# Calculated electron affinity and minimum direct gap of films that contain antimony

This table holds calculated values of the electron affinity and minimum direct gap for 9 films that contain antimony. All calculations used LDA and were run in Quantum ESPRESSO 7.5. The relaxation of the structures was carried out with PBEsol, before the calculations reported here.

```
crystal,crystal structure,film,electron affinity (eV),minimum direct gap (eV)
CsSbO2(001),C2/c,7.1 Å,2.21,2.449
Al5SbAs4(11-20),R3m,8.2 Å,4.49,1.205
InAlSb2(11-20),R3m,9.0 Å,4.21,0.991
NaSbTeSe(11-20),R3m,10.6 Å,4.06,0.802
Ge15Sb2N18(0001),–,"8 Å, Sb at the surface",4.65,0.709
Na3Sb(0001),P6_3/mmc,9.5 Å,2.51,0.529
In2SbAs(110),–,"9 Å, Sb at the surface",4.11,0.502
CdSnSb2(11-20),P3m1,9.2 Å,4.53,0.369
Ga3SbAs2(10-10),–,"10 Å, Sb at the surface",4.18,0.269
```

For these crystals, knowing the electron affinity tells you little about the minimum direct gap. The minimum direct gap ranges from 0.269 eV for Ga3SbAs2(10-10) to 2.449 eV for CsSbO2(001).